### Computed work function and density of states near the Fermi level across single layers

Calculations with r2SCAN+rVV10 in VASP 6.6.1 gave the work function and density of states near the Fermi level of 10 single layers, which are listed here. Structural relaxation preceded these calculations and was carried out with r2SCAN+D3(BJ).

```
crystal	work function (eV)	DOS within 0.2 eV of the Fermi level (states/eV per atom)
IrO2	6.673	0.84
HfSnSe4	6.157	0.15
VWMoS6	5.926	0.38
VSe2	5.167	0.82
VTe2	4.990	0.61
TiTe2	4.950	0.42
TiBrO	4.834	0.52
MoTe2	4.701	0.17
ReMoS4	4.592	0.54
HfTaTe4	4.554	0.46
```

At 6.673 eV, the work function of IrO2 is the largest in the set. That of HfTaTe4, 4.554 eV, is the smallest. Sorting by the work function does not bring the density of states near the Fermi level into any recognizable order. The mean work function is 4.799 eV among the 4 crystals that contain tellurium and 5.558 eV among the others.